Films that contain copper: mean nearest-neighbour distance and surface energy

Each row of the table belongs to one of 17 films that contain copper and shows its mean nearest-neighbour distance and surface energy, as the unnamed code calculates them with PBEsol.

```
crystal           crystal structure    film  mean nearest-neighbour distance (Å)  surface energy (J/m²)
Al3Cu2(010)                    C2/m   4.4 Å                                2.549                   1.38
Ca2CuO3(100)                   Immm   9.7 Å                                2.000                   1.48
AlCuAg(100)                    Imm2   4.5 Å                                2.565                   1.51
Al2CoCu(110)                 P4/mmm   8.1 Å                                2.438                   1.78
Cu2SiTe3(100)                  Imm2   6.3 Å                                2.487                   0.34
CuAuPdSn2(11-20)               P3m1   8.9 Å                                2.635                   0.83
Co2Ni2Cu(10-11)                R-3m   6.4 Å                                2.371                   2.68
CuBiTeO(100)                 P4/nmm   4.0 Å                                2.259                   0.38
NiCu5(100)                     C2/m   6.1 Å                                2.479                   1.70
Th2Cu(101)                   I4/mcm   4.4 Å                                2.783                   1.41
Al5Cu3Ru2(110)                 C2/m  11.9 Å                                2.481                   1.93
SrCu2O3(100)                   Cmmm   9.8 Å                                1.983                   0.96
CoCuSn2(10-10)                P-3m1   3.4 Å                                2.503                   1.21
Cu2Ag3(101)                  P4/nmm   8.4 Å                                2.615                   1.38
ThCu2Ge2(100)                I4/mmm   4.1 Å                                2.501                   1.55
CuAgSn(001)                  I4/mmm  19.9 Å                                2.667                   0.87
Cu2SiSe3(010)                    Cc  11.6 Å                                2.302                   0.38
```

The lowest surface energy belongs to Cu2SiTe3(100) (0.34 J/m²), the highest surface energy to Co2Ni2Cu(10-11) (2.68 J/m²). In this table, the surface energy and the mean nearest-neighbour distance show no clear relation. On average, the surface energy is 1.89 J/m² for the 3 crystals that contain cobalt and 1.15 J/m² for the rest.